# Calculated substitution energy, distance to the site's neighbours and density of states near the Fermi level of point defects in crystals that contain platinum

Below are calculated values for 16 point defects in crystals that contain platinum. The table gives the substitution energy, distance to the site's neighbours and density of states near the Fermi level, computed with PBEsol in the unnamed plane-wave code.

```
crystal,crystal structure,defect,substitution energy (eV),mean distance to neighbours (Å),DOS within 0.4 eV of the Fermi level (states/eV per atom)
GaPt5P,P4/mmm,"Pb-doped, cell of 28 atoms",1.84,2.8680,0.25
Pt2Bi3Sb,R-3,"Pb-doped, cell of 24 atoms",0.60,2.8649,0.38
InPt7,Fm-3m,"Pb-doped, cell of 32 atoms",1.29,2.8365,1.02
Ti2PdPt9,P4/mmm,"Ni-doped, cell of 24 atoms",0.42,2.7240,0.77
Ba2SrPt3Sb3,R32,"Bi-doped, cell of 36 atoms",0.60,2.7197,0.55
AlCu3Pt4,I4/mmm,"Au-doped, cell of 32 atoms",0.37,2.7034,0.42
PdPtSi2,P2_1/m,"Cd-doped, −3% biaxial strain in the (010) plane, cell of 32 atoms",2.99,2.6973,0.26
Pt2SiGe,Pm,"Pd-doped, cell of 32 atoms",-0.01,2.6836,0.26
PtIrSi2,P2_1/m,"In-doped, cell of 32 atoms",1.47,2.6512,0.18
PtSi,Pnma,"Cu-doped, cell of 32 atoms",1.51,2.6173,0.26
Pt2TeSe2S,Cm,"Cl-doped, cell of 36 atoms",0.44,2.6098,0.31
Ti2Al2Cu2PtIr,P-4m2,"Si-doped, cell of 32 atoms",0.35,2.5987,0.50
Pt3Te4,R-3m,"Se-doped, cell of 28 atoms",0.12,2.5747,0.33
Al6Ni2CuPt,P3m1,"Sn-doped, cell of 30 atoms",0.93,2.5386,0.22
MgPt5P,P4/mmm,"Cl-doped, cell of 28 atoms",4.58,2.5006,0.44
PtTeSe,Cm,"S-doped, cell of 27 atoms",0.15,2.4438,0.36
```

The highest density of states near the Fermi level belongs to Pb-doped InPt7, at 1.02 states/eV per atom. The lowest belongs to In-doped PtIrSi2, at 0.18 states/eV per atom. Across these crystals, the density of states near the Fermi level says little about the substitution energy.

The defect energies are for neutral defects. Atoms are exchanged with the pure elements.